Below are the transverse speed of sound, bulk modulus, estimated Vickers hardness and formation energy of 8 crystals of space group Pmm2. They were calculated, not measured. The method was PET-MAD-S 1.6, and the program was UPET 0.3.1.

```
crystal	transverse speed of sound (km/s)	bulk modulus (GPa)	estimated Vickers hardness (GPa)	formation energy (eV/atom)
In4As3P	2.172	57.74	3.81	-0.38
In4SbAsP2	2.217	56.42	3.88	-0.31
Al5GaSb5As	2.588	52.92	4.40	-0.30
Ga2InSbAsP	2.499	57.75	4.94	-0.32
Al4SbAsP2	3.440	67.12	5.87	-0.54
Ga4SbAsP2	2.903	65.31	6.21	-0.38
In4B4As3P5	3.204	93.48	7.60	0.01
B4SbAsP2	5.171	142.26	18.62	-0.11
```

The estimated Vickers hardness and the bulk modulus tend to rise together. This holds for most, though not necessarily all, entries. Al5GaSb5As and In4As3P go against this tendency. Al5GaSb5As has the higher estimated Vickers hardness, 4.40 GPa against 3.81 GPa. Yet its bulk modulus is lower, 52.92 GPa against 57.74 GPa. The series B4SbAsP2 142.26 GPa, Al4SbAsP2 67.12 GPa, Ga4SbAsP2 65.31 GPa, In4SbAsP2 56.42 GPa differs in one element only. That element moves down its group, and the bulk modulus drops with each step. Sorted by bulk modulus, the table starts with Al5GaSb5As at 52.92 GPa. It ends with B4SbAsP2 at 142.26 GPa.